Below are the maximum shift of a host atom and outward shift of the neighbours of 10 point defects in crystals that contain silicon. All values come from calculations with PBEsol in VASP.

```
crystal     crystal structure                                                                        defect  max. shift of a host atom (Å)  mean outward shift of neighbours (Å)
CoNiSi4                P4/mmm                                           Ni-on-Co antisite, cell of 24 atoms                            0.0                                   0.0
Si3GeO8                  P2/m                                    Si vacancy (site 1 of 2), cell of 47 atoms                            0.2                                   0.1
NaAlSi                 P4/nmm                                           Al-on-Si antisite, cell of 24 atoms                            0.1                                   0.0
Mg2SiSnN4                 I-4                             Sn-on-Mg antisite (site 1 of 2), cell of 32 atoms                            0.4                                   0.1
NiSi3P4                  Fmm2  P-on-Ni antisite, +0.75% biaxial strain in the (110) plane, cell of 32 atoms                            1.0                                   0.2
Zn4Si3GeN8                 P1                                    Zn vacancy (site 1 of 4), cell of 31 atoms                            0.2                                   0.1
ZnSiSbAs                  R3m                                           Si-on-As antisite, cell of 28 atoms                            0.1                                  -0.1
TaSiC2                 P6_3mc                                                  Si vacancy, cell of 31 atoms                            0.2                                   0.2
SnSiO4                   Cmmm  Si-on-Sn antisite, −1.5% biaxial strain in the (010) plane, cell of 24 atoms                            0.2                                  -0.2
TiSiC2                 P6_3mc                    Si-on-C antisite (next to 3 Si and 1 Ti), cell of 32 atoms                            0.7                                   0.3
```

Among these crystals, the Si-on-C antisite in TiSiC2 has the largest outward shift of the neighbours, at 0.3 Å, while the Si-on-Sn antisite in SnSiO4 has the smallest, at -0.2 Å. Where the maximum shift of a host atom is larger, the outward shift of the neighbours is usually larger too. An exception is the Sn-on-Mg antisite in Mg2SiSnN4 against the Si vacancy in TaSiC2: the Sn-on-Mg antisite in Mg2SiSnN4 has the larger maximum shift of a host atom of the two (0.4 Å against 0.2 Å), yet its outward shift of the neighbours of 0.1 Å is smaller than that of the Si vacancy in TaSiC2 (0.2 Å).